### Table of minimum direct gap, effective electron mass and formation energy for crystals of space group Cm that contain selenium

For 10 crystals of space group Cm that contain selenium, the table shows the minimum direct gap, effective electron mass and formation energy. These were obtained from PBE calculations in SIESTA. The mean atomic mass is not a result of the calculations. It follows from the formula.

```
crystal       minimum direct gap (eV)  electron mass (mₑ)  formation energy (eV/atom)  mean atomic mass (u)
Bi2Sb2Te3Se3                    0.484                0.14                      -0.268                 128.1
Pt2Sn2SeS7                      1.113                0.45                      -0.395                  77.6
Cd3TeSeS                        0.489                0.07                      -0.543                  96.0
HgPb4SeS4                       1.121                0.23                      -0.546                 123.7
Zn3Cd5Se8                       0.677                0.07                      -0.624                  86.9
Cd2SeS                          0.865                0.09                      -0.650                  84.0
HfTa2PbSe8                      0.828                0.37                      -0.652                 114.9
Zn2SeS                          1.718                0.14                      -0.786                  60.4
ZrHf2SiSe8                      0.643                0.39                      -0.927                  92.3
Mg2SeS                          2.807                0.23                      -1.389                  39.9
```

- Most crystals with a larger minimum direct gap have a lower mean atomic mass. The rule is not strict.
- Compare HgPb4SeS4 with Zn3Cd5Se8. The minimum direct gap is larger for HgPb4SeS4 (1.121 eV) than for Zn3Cd5Se8 (0.677 eV). Still, the mean atomic mass of HgPb4SeS4 is higher, at 123.7 u against 86.9 u.
- The mean minimum direct gap is 1.352 eV for the 6 crystals that contain sulfur. It is 0.658 eV for the remaining crystals.